**Calculated net spin moments per atom for crystals of space group R3c**

The table lists the net spin moments per atom of 9 crystals of space group R3c, calculated with LDA in VASP. The calculations used crystal structures that had been relaxed beforehand with PBE. The mean atomic mass was not calculated with the method above. It follows from the chemical formula.

| crystal | mean atomic mass (u) | net moment per atom (μB) |
|---|---|---|
| VRuO3 | 40.00 | 0.191 |
| TiCrS3 | 39.21 | 0.397 |
| TiCrO3 | 29.57 | 0.397 |
| BiFeO3 | 62.56 | 0.000 |
| MgRuO3 | 34.67 | 0.000 |
| MnRuO3 | 40.80 | 0.596 |
| TiVO3 | 29.36 | 0.263 |
| TiCrSe3 | 67.36 | 0.430 |
| TiIrO3 | 57.62 | 0.001 |

In this table, the mean atomic mass and the net spin moment per atom show no clear relation.